For 12 crystals of two elements, the formation energy, density of states near the Fermi level and mean nearest-neighbour distance were calculated with PBE+SOC, using the unnamed code. The results are collected in the following table. The mean atomic mass listed in the table followed from the formula alone, not from the calculations.

```
crystal  structure  mean atomic mass (u)  formation energy (eV/atom)  DOS within 0.2 eV of the Fermi level (states/eV per atom)  mean nearest-neighbour distance (Å)
ScN      rock salt                  29.5                     -1.9022                                                      0.021                                 2.26
GaGe         I-4m2                  71.2                      0.1409                                                      0.482                                 2.69
NbN      rock salt                  53.5                     -0.9571                                                      0.504                                 2.21
TiGe         I-4m2                  60.2                     -0.3040                                                      0.384                                 2.57
BaCu     CsCl type                 100.4                      0.0596                                                      0.967                                 3.42
TaW           Cmmm                 182.4                     -0.0556                                                      0.783                                 2.79
TaGe         I-4m2                 126.8                      0.2892                                                      0.611                                 2.60
TaRe          Cmmm                 183.6                     -0.1935                                                      0.497                                 2.75
BaCu      P6_3/mmc                 100.4                     -0.0841                                                      0.661                                 2.95
SiGe         I-4m2                  50.4                      0.3205                                                      0.372                                 2.59
TaNb          Cmmm                 136.9                     -0.0003                                                      1.454                                 2.87
TaMo          Cmmm                 138.4                     -0.1006                                                      0.724                                 2.76
```

The highest density of states near the Fermi level in the table was that of TaNb, 1.454 states/eV per atom, and the lowest was that of ScN, 0.021 states/eV per atom. In most cases, a crystal with a higher density of states near the Fermi level than another also had a larger mean nearest-neighbour distance. An exception was found in NbN and SiGe. Although the density of states near the Fermi level was higher for NbN (0.504 states/eV per atom) than for SiGe (0.372 states/eV per atom), the mean nearest-neighbour distance of NbN was smaller: 2.21 Å against 2.59 Å.